Listed below are lattice parameter a and minimum optical phonon frequency of 6 crystals of space group I-4m2 that contain nickel. Every value was calculated with MACE-MPA-0 using MACE.

\begin{tabular}{lrr}
\hline
crystal & a (Å) & min. optical phonon at Γ (cm⁻¹) \\
\hline
CaNiPCl & 5.4502 & -214 \\
SrTiNiAs2 & 3.9621 & 83 \\
CaCoNiAs2 & 3.9909 & 57 \\
MnFeNi2 & 3.5556 & 165 \\
Fe2CoNi & 3.5244 & 158 \\
ZnNiPCl & 4.6523 & 30 \\
\hline
\end{tabular}

Looking at the minimum optical phonon frequency alone, the range runs from -214 cm⁻¹ for CaNiPCl to 165 cm⁻¹ for MnFeNi2. Crystals with a larger lattice parameter a mostly have a lower minimum optical phonon frequency, though not without exceptions. Against the trend, the minimum optical phonon frequency of MnFeNi2 (165 cm⁻¹) is higher than that of Fe2CoNi (158 cm⁻¹), even though the lattice parameter a of MnFeNi2 is larger, 3.5556 Å against 3.5244 Å. Reading the table: each phonon frequency listed with a minus sign is imaginary. Where one appears, the structure is not stable as given.